Using MACE-MPA-0 within MACE 0.3.16, we calculated the elastic constant C33, elastic constant C11 and density of 8 crystals of four elements. The results are collected in the table.

```
crystal     structure  C33 (GPa)  C11 (GPa)  density (g/cm³)
Ta2V2CN3         P3m1      393.3      532.1           11.049
Zr2TiVN4         P4mm      360.2      396.2            6.384
Zr2GeSnO8       I-42m      311.5      366.3            6.160
Ni2Ir2SiGe      P-6m2      413.1      359.4           13.180
ZrNb2GeO8       I-42m      289.4      358.4            6.036
Y2PBr2Cl       P4/mmm      160.1      109.5            3.810
RbScZnN2        P-4m2       87.0       96.4            3.807
Zn2Cd4Se5S       P3m1       88.5       67.2            5.101
```

With some exceptions, the crystals with a higher density also show a higher elastic constant C33. One departure from the trend concerns Zn2Cd4Se5S and Y2PBr2Cl: the density of Zn2Cd4Se5S is higher (5.101 g/cm³ versus 3.810 g/cm³), yet its elastic constant C33 (88.5 GPa) is lower than that of Y2PBr2Cl (160.1 GPa). The 3 crystals that contain germanium have a mean elastic constant C33 of 338.0 GPa, compared with 217.8 GPa for the remaining entries.